Using VASP 6.6.1 with PBEsol, we obtained the outward shift of the neighbours, gap between filled and empty levels and maximum shift of a host atom of 11 oxygen vacancies, listed below.

```
crystal	crystal structure	defect	mean outward shift of neighbours (Å)	gap between filled and empty levels (eV)	max. shift of a host atom (Å)
Mg2ZnO3	C2/m	O vacancy (site 2 of 4), cell of 23 atoms	-0.015	1.74	0.5
MgGa3InCdO8	R3m	O vacancy (next to 1 Cd and 3 Ga), cell of 27 atoms	-0.099	0.60	0.5
MgAlGaO4	Imma	O vacancy (next to 1 Al, 2 Ga and 1 Mg), cell of 27 atoms	-0.060	2.00	0.1
MgIn4CdO8	F-43m	O vacancy (next to 3 In and 1 Mg), cell of 27 atoms	0.062	0.50	0.4
SiGeO4	P2_1/c	O vacancy (next to 1 Ge and 2 Si), cell of 35 atoms	-0.035	2.77	0.3
HfSi2GeO8	I-4	O vacancy (3-fold site), cell of 23 atoms	0.688	2.79	0.7
Cu8SO3	P-42m	O vacancy (site 2 of 2), cell of 23 atoms	-0.297	0.56	0.4
Na2LiSbO4	P-6m2	O vacancy (next to 1 Sb), −1% biaxial strain in the (0001) plane, cell of 31 atoms	0.000	0.10	0.2
Zn2Al3GaO8	R-3m	O vacancy (next to 2 Al, 1 Ga and 1 Zn), cell of 27 atoms	-0.095	2.26	0.4
MgZnO2	P3m1	O vacancy (next to 3 Mg and 1 Zn), cell of 35 atoms	-0.065	1.68	0.3
SiO2	Pna2_1	O vacancy (site 2 of 2), cell of 23 atoms	-0.299	5.56	0.6
```

At the two ends of the outward shift of the neighbours range sit the O vacancy in HfSi2GeO8, with 0.688 Å, and the O vacancy in SiO2, with -0.299 Å. Here the outward shift of the neighbours and the gap between filled and empty levels appear largely unrelated. A similar outward shift of the neighbours does not mean a similar gap between filled and empty levels: the O vacancy in Cu8SO3 and the O vacancy in SiO2 have -0.297 Å and -0.299 Å, but 0.56 eV and 5.56 eV.